The table lists the density, mean nearest-neighbour distance and formation energy of 12 crystals that contain tungsten. All values were calculated with LDA in VASP 6.6.1. Volumes from LDA are usually slightly smaller than measured ones. The densities are therefore slightly too high.

| crystal | structure | density (g/cm³) | mean nearest-neighbour distance (Å) | formation energy (eV/atom) |
|---|---|---|---|---|
| MnW3 | R-3m | 17.5 | 2.65 | 0.1316 |
| WSiSn | Cmcm | 11.4 | 2.71 | 0.1225 |
| Ru3WN4 | P-3m1 | 11.7 | 2.08 | 0.0390 |
| HfZn6W | P4/mmm | 11.0 | 2.69 | -0.0834 |
| AlNi2W | Heusler | 11.2 | 2.51 | -0.1846 |
| HfW3Si5 | Cm | 11.1 | 2.55 | -0.3089 |
| TiWSi2 | Pmm2 | 8.5 | 2.59 | -0.3721 |
| Ta2Nb5WC2N6 | I4mm | 11.1 | 2.17 | -1.0763 |
| ZrWSeS3 | P3m1 | 6.4 | 2.49 | -1.0971 |
| WSnO5 | I4mm | 4.9 | 1.85 | -1.9962 |
| W3MoO12 | I4mm | 6.4 | 1.82 | -2.4335 |
| Ti2WMoO8 | Cm | 5.9 | 1.85 | -2.8505 |

- The mean nearest-neighbour distance and the formation energy tend to rise together.
- The tendency does not hold for TiWSi2 and Ru3WN4. Although the mean nearest-neighbour distance of TiWSi2 is larger (2.59 Å against 2.08 Å), its formation energy is lower (-0.3721 eV/atom against 0.0390 eV/atom).
- At 2.71 Å, the mean nearest-neighbour distance of WSiSn is the largest in the set. The mean nearest-neighbour distance of W3MoO12 is the smallest, at 1.82 Å.